**Computed volumes per atom of crystals of space group P6/mmm**

UPET 0.3.1 was used to compute the volumes per atom of 13 crystals of space group P6/mmm with PET-OMat-S. The table collects the results. No calculation went into the mean atomic mass. The formula determines it.

```
crystal,mean atomic mass (u),volume per atom (Å³)
TiTaB4,45.3,8.9
KC8,15.0,12.7
DyIr3B2,126.8,13.5
YAl3Ni2,47.9,15.9
CaZrIr6Si4,116.4,16.2
InNi,86.8,17.5
LaIr5,183.3,18.1
NdPt5,186.6,18.7
CdC6,26.4,18.8
LaAl3Pd2,72.1,18.8
ZrTi2,62.3,19.4
RuSn,109.9,20.0
KIn9Ni2,99.2,24.9
```

KIn9Ni2 has the largest volume per atom in the table, at 24.9 Å³. TiTaB4 has the smallest, at 8.9 Å³. The mean atomic mass and the volume per atom show no clear link in this table.